### Worked example: bulk modulus, maximum zone-centre phonon frequency without LO shift and Young's modulus of crystals that contain mercury

This exercise uses 8 crystals that contain mercury. Their bulk modulus, maximum zone-centre phonon frequency without LO shift and Young's modulus come from calculations with MACE-MPA-0 in MACE.

| crystal | bulk modulus (GPa) | max. phonon at Γ, no LO shift (cm⁻¹) | Young's modulus (GPa) |
|---|---|---|---|
| Li6HgCl8 (Fm-3m) | 32.52 | 370.69 | 44.2 |
| LiCuHgI4 (P222) | 13.64 | 257.22 | 14.4 |
| HgPb2B2O6 (R-3m) | 88.37 | 1110.18 | 26.8 |
| HgPt3O6 (Cmmm) | 177.63 | 590.08 | 162.9 |
| KHgTe (C2/m) | 16.39 | 126.24 | 17.2 |
| Mg2Cd3HgTe6 (Cm) | 33.33 | 234.31 | 33.1 |
| MgZn2HgO4 (Ima2) | 96.49 | 548.50 | 74.1 |
| MgAl4HgO8 (F-43m) | 169.53 | 806.36 | 186.5 |

Of all the crystals, MgAl4HgO8 has the highest Young's modulus. It is 186.5 GPa. At the other end stands LiCuHgI4, with 14.4 GPa. There is a trend. A higher Young's modulus tends to go with a higher bulk modulus. Compare Li6HgCl8 and HgPb2B2O6. The Young's modulus is higher for Li6HgCl8, 44.2 GPa against 26.8 GPa. Still, the bulk modulus of Li6HgCl8 is lower, 32.52 GPa against 88.37 GPa. The mean Young's modulus is 112.6 GPa for the 4 crystals that contain oxygen. For the others it is 27.2 GPa.